**Crystals with the wurtzite structure and their band gaps**

The band gaps of 7 crystals with the wurtzite structure follow. They were calculated with VASP, using r2SCAN+rVV10. Before these calculations, the structures were relaxed with PBEsol. Unlike the other columns, the mean atomic mass follows from the formula.

```json
[
  {"crystal": "MgO", "mean atomic mass (u)": 20.2, "band gap (eV)": 4.09},
  {"crystal": "AlP", "mean atomic mass (u)": 29.0, "band gap (eV)": 2.26},
  {"crystal": "GaP", "mean atomic mass (u)": 50.3, "band gap (eV)": 1.73},
  {"crystal": "CdS", "mean atomic mass (u)": 72.2, "band gap (eV)": 1.62},
  {"crystal": "SnC", "mean atomic mass (u)": 65.4, "band gap (eV)": 1.24},
  {"crystal": "HgTe", "mean atomic mass (u)": 164.1, "band gap (eV)": 0.00},
  {"crystal": "NbN", "mean atomic mass (u)": 53.5, "band gap (eV)": 0.00}
]
```

There is a negative tendency. Where the mean atomic mass is higher, the band gap is mostly smaller. Compare CdS and NbN. The mean atomic mass of CdS is higher: 72.2 u against 53.5 u. But its band gap is larger: 1.62 eV against 0.00 eV.